### Calculated lattice parameter c, lattice parameter b, volume per atom and formation energy: crystals of space group Pm that contain fluorine

Each row is one of 7 crystals of space group Pm that contain fluorine, with its lattice parameter c, lattice parameter b, volume per atom and formation energy as calculated with SevenNet-l3i5+D3(BJ) in SevenNet.

```
crystal          c (Å)  b (Å)  volume per atom (Å³)  formation energy (eV/atom)
La2In2N3F3      7.6918   3.69                  16.1                       −1.78
BaPbIClF2       8.6535   4.34                  25.3                       −2.52
La2Sc2N3F3      6.9557   3.61                  14.9                       −2.58
La2Y2N3F3       7.0507   3.73                  16.0                       −2.62
La2Lu2N3F3      7.0044   3.68                  15.5                       −2.64
Ba2SrPbI2Cl2F4  8.6658   4.33                  25.2                       −2.89
BaSrIClF2       8.6771   4.32                  25.1                       −3.25
```

Of all the crystals here, BaSrIClF2 gives the largest lattice parameter c, 8.6771 Å, and La2Sc2N3F3 the smallest lattice parameter c, 6.9557 Å. As a rough rule in this table, a larger lattice parameter c goes along with a larger volume per atom, with some exceptions. Take BaSrIClF2 and BaPbIClF2, though. The lattice parameter c of BaSrIClF2 is larger, 8.6771 Å to 8.6535 Å, but its volume per atom, at 25.1 Å³, is smaller than the 25.3 Å³ of BaPbIClF2. Split the table into the 4 crystals that contain lanthanum and the others, and the mean lattice parameter c is 7.1757 Å for the first group and 8.6655 Å for the second.